### Results for crystals that contain cadmium: volume per atom, bulk modulus and shear modulus

We start with 12 crystals that contain cadmium. Their volume per atom, bulk modulus and shear modulus were calculated with Stillinger-Weber in LAMMPS 22 Jul 2025, and the table shows the results.

```
crystal         structure  volume per atom (Å³)  bulk modulus (GPa)  shear modulus (GPa)
ZnCd6Hg3Te8Se2         C2                  32.0                45.5                 19.7
Cd3Hg2Te4S             Cm                  31.8                46.5                 19.1
Cd6Te4SeS              P3                  31.2                46.6                 23.6
Zn3Cd3Te4Se2           Pm                  29.0                55.3                 24.7
Cd4TeSe2S           P-42m                  28.4                52.2                 29.4
HgCdSe2                Cm                  27.9                52.6                 24.5
Zn3CdTe2Se2          P3m1                  26.7                65.6                 28.1
Zn2Cd2TeSe3          Fmm2                  26.6                60.2                 30.0
Cd2SeS                 Cm                  26.2                57.2                 36.1
ZnCd4Se4S              Cm                  26.0                59.1                 32.9
Zn2Cd2TeSe2S           P3                  25.8                64.4                 31.9
Zn3CdTe2S2           Cmm2                  25.3                74.1                 30.8
```

- As a rule, though not without exceptions, the crystals whose bulk modulus is higher have a smaller volume per atom.
- One exception is worth pointing out: Zn3CdTe2Se2 has a higher bulk modulus than ZnCd4Se4S (65.6 GPa against 59.1 GPa), but its volume per atom is larger, 26.7 Å³ compared with 26.0 Å³.
- The bulk modulus ranges from 45.5 GPa for ZnCd6Hg3Te8Se2 up to 74.1 GPa for Zn3CdTe2S2.
- If we separate out the 3 crystals that contain mercury, their bulk modulus averages 48.2 GPa, against 59.4 GPa for the others.